# Calculated band gap and lattice parameter a for crystals of space group I4_1md that contain oxygen

The table lists the band gap and lattice parameter a of 7 crystals of space group I4_1md that contain oxygen, calculated with r2SCAN+rVV10 in the unnamed code. Mean atomic masses need no calculation of the kind above. They are read off the chemical formula.

```
crystal  band gap (eV)  a (Å)  mean atomic mass (u)
SiGeO4            4.07  6.065                    27
NiAsO4            0.00  6.212                    33
HfSiO4            3.94  6.377                    45
TiTaO4            0.00  6.650                    49
TaCrO4            1.95  6.564                    49
IrRuO4            0.00  6.317                    60
HfPbO4            1.28  6.892                    75
```

There is a tendency for the mean atomic mass to be higher when the lattice parameter a is larger. The tendency does not hold for TiTaO4 and IrRuO4. Although TiTaO4 has a larger lattice parameter a (6.650 Å against 6.317 Å), its mean atomic mass of 49 u is lower than the 60 u of IrRuO4.